Formation energy and band gap across crystals that contain bismuth

Below you'll find 7 crystals that contain bismuth with their formation energy and band gap. These are calculated values. The method was PBE+D3(BJ), run in Quantum ESPRESSO 7.5. The mean atomic mass column comes straight from the formula, not from any calculation.

```
crystal,structure,mean atomic mass (u),formation energy (eV/atom),band gap (eV)
BiAsTe2,P3m1,134.78,-0.08,0.00
Bi2Se,P-3m1,165.64,-0.18,0.00
BiAsSe2,P3m1,110.46,-0.19,0.00
Mg3Bi2,P-3m1,98.17,-0.21,0.00
BiAsS2,P3m1,87.01,-0.23,0.00
HgBiO2,P6_3/mmc,110.39,-0.62,0.00
HgBiO2,R-3m,110.39,-0.63,0.00
```

Crystals with a higher formation energy mostly have a higher mean atomic mass as well. It is a tendency, not a strict rule. Against this, BiAsS2 has a higher formation energy than HgBiO2 (R-3m) (-0.23 eV/atom against -0.63 eV/atom). Its mean atomic mass, 87.01 u, is lower than that of HgBiO2 (R-3m), 110.39 u. The formation energy ranges from -0.63 eV/atom for HgBiO2 (R-3m) to -0.08 eV/atom for BiAsTe2.